Values of formation energy, band gap and volume per atom for 9 crystals of three elements are given below. They were computed with VASP 6.6.1 using HSE06.

| crystal | structure | formation energy (eV/atom) | band gap (eV) | volume per atom (Å³) |
|---|---|---|---|---|
| ZnSnSb2 | I-42d | -0.1225 | 0.5 | 31.54 |
| Sn2PbTe3 | P-3m1 | -0.3368 | 0.5 | 32.88 |
| Sn2TeS3 | R-3m | -0.3092 | 0.8 | 26.11 |
| HfPb2Se4 | I4/mmm | -0.7550 | 0.9 | 28.73 |
| Ba2HfSe4 | I4/mmm | -1.9719 | 1.2 | 30.96 |
| SrAs2S6 | P-31m | -0.3021 | 1.2 | 23.36 |
| Sn4S7O | R3m | -0.5152 | 1.9 | 22.30 |
| Ba4SO3 | Cmce | -2.3893 | 3.2 | 23.79 |
| Ca4H3F5 | P-43m | -2.7681 | 6.4 | 13.57 |

Volume per atom ranges from 13.57 Å³ for Ca4H3F5 to 32.88 Å³ for Sn2PbTe3. In most cases, the larger the band gap, the smaller the volume per atom. The tendency does not hold for Ba2HfSe4 compared with Sn2TeS3. Although Ba2HfSe4 has the larger band gap (1.2 eV, against 0.8 eV for Sn2TeS3), its volume per atom of 30.96 Å³ is larger than the 26.11 Å³ of Sn2TeS3.